The minimum direct gaps of 8 crystals that contain selenium, calculated at the PW91 level with PySCF, are listed in the table. The crystal structures had been relaxed beforehand with PBE+D3(BJ). Unlike the other quantities, the mean atomic mass is fixed by the chemical formula and requires no calculation.

| crystal | structure | mean atomic mass (u) | minimum direct gap (eV) |
|---|---|---|---|
| LaBiSe2Cl2 | P4mm | 96.1 | 1.31 |
| SbAsTe2Se | R3m | 106.2 | 0.25 |
| ZnHg2Se3 | C2 | 117.2 | 0.83 |
| HfSeS | P2_1/m | 96.5 | 0.80 |
| WSeS | P-3m1 | 98.3 | 1.75 |
| HfSeS | P3m1 | 96.5 | 1.65 |
| MoSeS | P-3m1 | 69.0 | 1.60 |
| Mo2Te2SeS | P3m1 | 93.0 | 0.39 |

For the crystals considered here, minimum direct gap and mean atomic mass vary largely independently of each other. The upper end of the minimum direct gap range is occupied by WSeS (1.75 eV) and the lower end by SbAsTe2Se (0.25 eV).